Films that contain iron, with calculated work function and surface energy

Values of work function and surface energy for 8 films that contain iron. They were calculated in the unnamed code with PBEsol.

```
crystal          crystal structure   film  work function (eV)  surface energy (J/m²)
CaFe2P2(100)                I4/mmm  3.8 Å                3.82                  1.980
ThFe2SiC(100)                 Cmcm  7.7 Å                4.12                  2.533
LiFeO2(11-20)                 R-3m  5.6 Å                4.39                  1.410
MnFeNiPt(11-20)                R3m  6.7 Å                4.48                  2.277
Fe5CoNi4(110)                 P2/m  6.4 Å                4.62                  2.866
Fe3CoNiPd(010)                Amm2  3.6 Å                4.70                  2.448
Fe5Ni2(100)                   C2/m  8.2 Å                4.76                  2.707
MnFe2Co(110)                P4/mmm  7.8 Å                4.91                  2.957
```

The largest work function is that of MnFe2Co(110), at 4.91 eV. The smallest work function is that of CaFe2P2(100), at 3.82 eV. The surface energy follows the work function in most cases. A larger work function tends to mean a higher surface energy. MnFeNiPt(11-20) goes against this: its work function is larger than that of ThFe2SiC(100) (4.48 eV against 4.12 eV), yet its surface energy is lower (2.277 J/m² against 2.533 J/m²).